We calculated volume per atom, formation energy and density for 8 crystals of three elements. All values come from PBE calculations carried out in VASP 6.6.1. Because PBE usually gives slightly larger volumes than measured, the densities it yields are usually slightly too low.

| crystal | volume per atom (Å³) | formation energy (eV/atom) | density (g/cm³) |
|---|---|---|---|
| Be3BiSb (Pmm2) | 19.91 | 0.4297 | 5.97 |
| Ti2AlCu (P3m1) | 15.70 | -0.1011 | 4.93 |
| Al4AsP3 (Pm) | 22.17 | -0.3059 | 2.58 |
| TiPdGe (P4/nmm) | 16.25 | -0.4300 | 7.73 |
| Ta2As3P (C2/m) | 17.81 | -0.5083 | 9.60 |
| Ta5V3N8 (Fmm2) | 10.16 | -1.1231 | 11.94 |
| TaVN2 (Imm2) | 9.89 | -1.1372 | 10.91 |
| ZrNbN2 (Imma) | 11.54 | -1.3339 | 7.63 |

- The highest formation energy in the table belongs to Be3BiSb (0.4297 eV/atom), the lowest to ZrNbN2 (-1.3339 eV/atom).
- As a rule, though not without exceptions, the volume per atom is larger for crystals whose formation energy is higher.
- The tendency does not hold for Ti2AlCu and Ta2As3P. Although the formation energy of Ti2AlCu is higher (-0.1011 eV/atom compared with -0.5083 eV/atom), its volume per atom of 15.70 Å³ is smaller than the 17.81 Å³ of Ta2As3P.
- Averaged over the 3 crystals that contain nitrogen, the formation energy is -1.1981 eV/atom, while the remaining crystals average -0.1831 eV/atom.